Table of band gaps for crystals of three elements

For 10 crystals of three elements, the table reports the band gaps as calculated with optB88-vdW in CP2K 2026.2. A separate method, PBEsol, supplies the relaxed crystal structures used here. Unlike the other columns, the mean atomic mass follows directly from the formula, not from the calculations.

| crystal | structure | band gap (eV) | mean atomic mass (u) |
|---|---|---|---|
| SrWO4 | I4_1/a | 4.419 | 55.9 |
| Ru2SiGe | P2_1 | 0.153 | 75.7 |
| Co3NiSi4 | R3 | 0.000 | 43.5 |
| ZrTiSi4 | Amm2 | 0.000 | 41.9 |
| B2AsN | Cm | 0.000 | 27.6 |
| Rb4TiSe4 | P-43m | 2.191 | 78.4 |
| MgZnS2 | R3m | 2.398 | 38.5 |
| ZrSi5C6 | P3m1 | 0.721 | 25.3 |
| Pt2SiGe | P2_1/m | 0.000 | 122.7 |
| ZrWC2 | P-6m2 | 0.000 | 74.8 |

Averaged over the 5 crystals that contain silicon, the band gap is 0.175 eV. The remaining crystals average 1.802 eV. Knowing the band gap of a crystal here says little about its mean atomic mass.